### Calculated electronic permittivity and band gap for crystals of three elements

We have now calculated the electronic permittivity and band gap for 13 crystals of three elements, using r2SCAN+D3(BJ)-ATM in the unnamed code, and the results are collected in the table. For the geometry, we relied on structures relaxed earlier with r2SCAN.

```
crystal	structure	electronic relative permittivity	band gap (eV)
Ca4Cl5F3	Pm	2.843	5.455
SiGeO4	C222_1	2.469	5.195
ZrHf3O8	P1	4.787	4.652
Zr3HfO8	C222	4.059	4.578
ZrHfO4	Pc	4.871	4.468
Zr3HfO8	P1	4.955	4.432
Ge2SiN4	Cc	4.958	3.170
Ga2TeS2	I4_1md	5.832	2.485
Ge5SnN8	Pm	5.001	2.056
TiGeO4	Cmmm	5.380	1.711
TiSiO4	Cmmm	5.147	1.494
ScCuS2	I-42d	7.553	1.287
AgGaS2	R-3m	7.360	1.241
```

As a rough rule here, the larger the band gap, the lower the electronic permittivity. A case that breaks the pattern is Ga2TeS2 next to TiSiO4. Its band gap is larger, 2.485 eV compared with 1.494 eV, and still its electronic permittivity is higher, 5.832 compared with 5.147.

Splitting the table, we find a mean electronic permittivity of 6.915 for the 3 crystals that contain sulfur and 4.447 for the others. The electronic permittivity ranges from 2.469 for SiGeO4 up to 7.553 for ScCuS2.